## Calculated volume per atom and density of crystals of two elements

Below are 8 crystals of two elements. Their volume per atom and density were calculated with r2SCAN+rVV10. The program was the unnamed code. The mean atomic mass was not calculated. It is taken from the formula.

| crystal | mean atomic mass (u) | volume per atom (Å³) | density (g/cm³) |
|---|---|---|---|
| Ag2Au (Cmcm) | 137.57 | 17.06 | 13.39 |
| CuO (P4_2/mmc) | 39.77 | 10.62 | 6.22 |
| LaPd5 (P6/mmm) | 111.83 | 18.17 | 10.22 |
| NiO2 (P6_3mc) | 30.23 | 9.63 | 5.21 |
| ZrAg (P4/nmm) | 99.55 | 19.75 | 8.37 |
| SeO2 (P2_12_12_1) | 36.99 | 14.31 | 4.29 |
| VNi2 (Immm) | 56.11 | 11.00 | 8.47 |
| VTe2 (Pa-3) | 102.05 | 25.66 | 6.60 |

No crystal in the table has a volume per atom above that of VTe2, which is 25.66 Å³. No crystal has one below that of NiO2, which is 9.63 Å³. The mean atomic mass and the volume per atom tend to rise together. There may be exceptions. The tendency does not hold for Ag2Au and ZrAg. The mean atomic mass of Ag2Au is 137.57 u, that of ZrAg is 99.55 u. The volume per atom of Ag2Au is 17.06 Å³, that of ZrAg is 19.75 Å³, so it is smaller for Ag2Au. Split the table into two groups. The 3 crystals that contain oxygen have a mean volume per atom of 11.52 Å³. The rest have a mean of 18.33 Å³.